# Crystals that contain carbon compared by density, formation energy and mean nearest-neighbour distance

The table below lists the density, formation energy and mean nearest-neighbour distance of 13 crystals that contain carbon, calculated with PBEsol in VASP. Unlike the other columns, the mean atomic mass is not computed but simply read off from the formula. Keep in mind that these calculations say nothing about whether each crystal can be made. Some are known only from calculations.

```
crystal           density (g/cm³)  formation energy (eV/atom)  mean nearest-neighbour distance (Å)  mean atomic mass (u)
GaB12C2 (R-3m)              3.185                       0.007                                1.681                 14.90
CaC2 (rutile)               2.108                       0.118                                1.660                 21.37
Si5SnC6 (C2)                4.116                      −0.058                                1.905                 27.60
Si4GeSnC4 (Imm2)            4.482                       0.224                                1.980                 35.17
Hf2Cr3CN4 (R-3m)            9.815                      −0.857                                2.124                 58.10
VMo3C2 (Pc)                 8.492                      −0.307                                2.050                 60.47
Nb3C2 (P-3m1)               7.876                      −0.583                                2.160                 60.55
SiGe8SnC2 (Cm)              5.358                       0.344                                2.202                 62.65
TaNb3C4 (Pmmm)              9.583                      −0.648                                2.216                 63.46
TaVCO (P-6m2)               9.345                      −0.881                                2.045                 64.98
SiGePbC (Pm)                6.241                       0.571                                2.087                 79.98
TiTaC (R3m)                10.051                      −0.628                                2.117                 80.28
Hf4As4C (I4/mmm)            7.530                      −0.292                                2.482                113.96
```

Of all the crystals listed, TiTaC comes out with the highest density (10.051 g/cm³), while CaC2 has the lowest (2.108 g/cm³). As a rule, the formation energy goes down as the density goes up, though not in every case.

SiGePbC does not fit this tendency. Its density is higher than that of GaB12C2 (6.241 g/cm³ against 3.185 g/cm³), yet its formation energy is higher (0.571 eV/atom against 0.007 eV/atom). Splitting the table helps here: 3 crystals contain tantalum, with a mean density of 9.660 g/cm³, against 5.920 g/cm³ for the others.